Calculated maximum atomic spin moment and maximum gap near the Fermi level of point defects in crystals that contain silicon

For 14 point defects in crystals that contain silicon, the maximum atomic spin moment and maximum gap near the Fermi level were calculated with LDA in GPAW and are given in the table. Relaxation of the structures was done first, with PBEsol.

\begin{tabular}{lrrrr}
\hline
crystal & crystal structure & defect & max. spin moment of an atom (μB) & max. gap near the Fermi level (eV) \\
\hline
TiSiC2 & P3m1 & C vacancy (next to 3 Si and 1 Ti), cell of 35 atoms & 0.000 & 0.5 \\
Si3Ge3N8 & R3 & Ga-doped, cell of 28 atoms & 0.048 & 2.6 \\
MgSiN2 & I-42d & 25\% Al & 0.077 & 3.3 \\
Sc2Si2O7 & C2/m & 25\% Mg & 0.115 & 4.3 \\
SiGeN2O & Cm & N vacancy (next to 2 Ge and 1 Si), cell of 29 atoms & 0.119 & 1.3 \\
LaLuSi2O7 & C2 & 25\% Al & 0.135 & 4.5 \\
HfSi5N8 & I-4 & N interstitial, cell of 29 atoms & 0.140 & 1.9 \\
SiC & wurtzite & Si vacancy, cell of 47 atoms & 0.145 & 1.5 \\
Ge2SiN4 & Cc & N interstitial, cell of 29 atoms & 0.170 & 1.0 \\
In2Si2O7 & C2/m & Bi-doped, cell of 33 atoms & 0.174 & 1.3 \\
Si5GeN8 & Pm & 6.25\% C & 0.217 & 3.0 \\
Si3N4 & I-43d & C-doped, cell of 28 atoms & 0.224 & 2.5 \\
SiGeO4 & Pmn2\_1 & 6.25\% N & 0.293 & 1.8 \\
ZnSiO3 & C2/m & Si vacancy, cell of 29 atoms & 0.601 & 2.4 \\
\hline
\end{tabular}

The largest maximum atomic spin moment in the table belongs to the Si vacancy in ZnSiO3 (0.601 μB), the smallest to the C vacancy in TiSiC2 (0.000 μB). Sorting by maximum gap near the Fermi level gives no recognisable order in maximum atomic spin moment.